## Computed maximum zone-centre phonon frequency without LO shift, minimum optical phonon frequency and volume per atom across a set of crystals of space group Cmmm

Using UPET, the maximum zone-centre phonon frequency without LO shift, minimum optical phonon frequency and volume per atom of the 11 crystals of space group Cmmm collected in this table were computed with PET-MAD-S 1.6+D3(BJ).

| crystal | max. phonon at Γ, no LO shift (cm⁻¹) | min. optical phonon at Γ (cm⁻¹) | volume per atom (Å³) |
|---|---|---|---|
| SiGeSn2O8 | 839 | 132.7 | 10.197 |
| Sc3AlN4 | 721 | 197.1 | 10.444 |
| Sc3GaN4 | 686 | 84.5 | 10.758 |
| HfSiSn2O8 | 829 | 85.4 | 10.947 |
| SiSn2PbO8 | 796 | 103.0 | 11.269 |
| Sc3InN4 | 628 | 152.8 | 11.509 |
| NbGaF8 | 747 | 43.5 | 12.338 |
| KAl2TlF8 | 657 | -27.7 | 13.152 |
| AuBiCl4 | 286 | -106.5 | 28.835 |
| Cs2Ca2BrCl5 | 283 | -51.8 | 31.913 |
| AuBiBr4 | 184 | -48.4 | 33.097 |

Moving to entries with a larger volume per atom, one usually finds that the maximum zone-centre phonon frequency without LO shift is lower. An exception is HfSiSn2O8: its volume per atom (10.947 Å³) is larger than that of Sc3AlN4 (10.444 Å³), yet its maximum zone-centre phonon frequency without LO shift, 829 cm⁻¹, is higher than that of Sc3AlN4 (721 cm⁻¹). Along the series Sc3AlN4 721 cm⁻¹, Sc3GaN4 686 cm⁻¹, Sc3InN4 628 cm⁻¹, where one element moves down its group, the maximum zone-centre phonon frequency without LO shift decreases at each step. Among these crystals, SiGeSn2O8 has the highest maximum zone-centre phonon frequency without LO shift, 839 cm⁻¹, and AuBiBr4 the lowest maximum zone-centre phonon frequency without LO shift, 184 cm⁻¹. By convention, the phonon frequencies below report imaginary modes as negative numbers, and these mark the structure as unstable in this form. Calculations of this kind do not show whether all of these crystals can be made, and some of them exist only on paper.